Calculated ionisation energy, band gap and electron affinity of sheets that contain antimony

For each of 8 sheets that contain antimony, the ionisation energy, band gap and electron affinity were calculated using PBEsol as implemented in GPAW 26.7.0, and the results are collected in the following table.

```
crystal	ionisation energy (eV)	band gap (eV)	electron affinity (eV)
MnBiSbTe4	4.5	0.32	4.13
Ge2Sb2S5	5.4	0.51	4.94
Bi2Sb4Se9	5.5	0.54	4.97
Bi2Sb4Te3Se6	5.4	0.71	4.73
BiSbTeS2	6.0	1.12	4.88
SrSbSe3	6.0	1.33	4.63
YSbS3	6.2	1.80	4.39
SbCl3	7.1	2.78	4.32
```

Across the table, the ionisation energy is highest for SbCl3 (7.1 eV) and lowest for MnBiSbTe4 (4.5 eV). Crystals with a higher ionisation energy generally also have a larger band gap, although the trend is not without exceptions. Bi2Sb4Se9 and Bi2Sb4Te3Se6 depart from this trend: Bi2Sb4Se9 has the higher ionisation energy (5.5 eV against 5.4 eV), yet its band gap is smaller (0.54 eV against 0.71 eV). Of the crystals listed, 4 contain bismuth. Their ionisation energy averages 5.3 eV, whereas the remaining crystals average 6.2 eV.